This table reports the effective electron mass, band gap and mean nearest-neighbour distance of 6 crystals that contain yttrium, calculated with PBEsol using VASP 6.6.1.

\begin{tabular}{lrrrr}
\hline
crystal & structure & electron mass (mₑ) & band gap (eV) & mean nearest-neighbour distance (Å) \\
\hline
Y2In3N5 & I4/mmm & 0.17 & 0.49 & 2.2964 \\
YScInN3 & Cmmm & 0.26 & 0.49 & 2.2895 \\
YScInN3 & I4mm & 0.27 & 0.56 & 2.2570 \\
Y3Ga3In2N8 & Cm & 0.16 & 1.13 & 2.1911 \\
YSc3Ga3In2N9 & P31m & 0.56 & 1.79 & 2.1767 \\
LaY2AlO6 & Cmc2\_1 & 0.48 & 4.37 & 2.0001 \\
\hline
\end{tabular}

There is a general tendency for the mean nearest-neighbour distance to be smaller where the band gap is larger.